**Work function and density of states near the Fermi level for a set of films that contain tellurium: calculated values**

Calculations with RPBE in GPAW 26.7.0 were carried out for 6 films that contain tellurium. The table gives the resulting work function and density of states near the Fermi level. The atomic positions and cell parameters were fixed at the result of a preceding relaxation with PBE.

| crystal | crystal structure | film | work function (eV) | DOS within 0.2 eV of the Fermi level (states/eV per atom) |
|---|---|---|---|---|
| AuSbTe2(11-20) | R3m | 8.3 Å | 4.925 | 0.58 |
| Nb4AlTe8(001) | F-43m | 16.9 Å | 4.715 | 0.53 |
| Ti2TeO3(100) | – | 9 Å, Te at the surface | 4.424 | 0.41 |
| PdTeSe(010) | C2/m | 4.0 Å | 4.280 | 0.62 |
| HfSiTe(100) | P4/nmm | 3.7 Å | 4.200 | 0.82 |
| Ti3TeS2(10-10) | – | 8 Å, Te at the surface | 3.875 | 0.94 |

No crystal in the table exceeds the density of states near the Fermi level of Ti3TeS2(10-10), which is 0.94 states/eV per atom, and none falls below that of Ti2TeO3(100), which is 0.41 states/eV per atom. In general, the density of states near the Fermi level is lower where the work function is larger, with some exceptions. Not every pair follows the trend, however. AuSbTe2(11-20) has a larger work function than Ti2TeO3(100), with 4.925 eV compared with 4.424 eV, but its density of states near the Fermi level of 0.58 states/eV per atom is higher than the 0.41 states/eV per atom of Ti2TeO3(100).